**Results for crystals that contain molybdenum: volume per atom, formation energy and density of states near the Fermi level**

Listed here are the volume per atom, formation energy and density of states near the Fermi level of 12 crystals that contain molybdenum, as obtained from LDA calculations run in VASP. Calculations of this kind do not show whether all of these crystals can be made, and some of them exist only on paper.

```
crystal     structure  volume per atom (Å³)  formation energy (eV/atom)  DOS within 0.2 eV of the Fermi level (states/eV per atom)
WMoO5            Amm2                  12.9                       -2.39                                                        0.3
TiCu2Mo          P4mm                  13.3                        0.10                                                        1.0
NbMo3C2N2          Pm                  10.1                       -0.59                                                        0.2
AlOs2Mo       Heusler                  14.0                       -0.14                                                        0.6
MoP         NiAs type                  14.0                       -0.71                                                        0.4
CrMoN2          P-6m2                   8.8                       -0.65                                                        0.7
NbCoRuMo         Pmmm                  13.8                       -0.02                                                        1.0
TaMo2N3         P-6m2                  10.0                       -0.99                                                        0.5
TiMo        CsCl type                  14.9                       -0.08                                                        1.6
HfW2MoN2         P4mm                  12.1                       -0.90                                                        0.3
ZrTiMo2Si4       Pmm2                  15.2                       -0.40                                                        0.5
TiMoN2          P-3m1                   9.4                       -1.42                                                        0.3
```

There is a tendency for the formation energy to be higher when the density of states near the Fermi level is higher. One exception is TaMo2N3. Its density of states near the Fermi level is higher than that of NbMo3C2N2 (0.5 states/eV per atom against 0.2 states/eV per atom), and still its formation energy, at -0.99 eV/atom, is lower than that of NbMo3C2N2, at -0.59 eV/atom.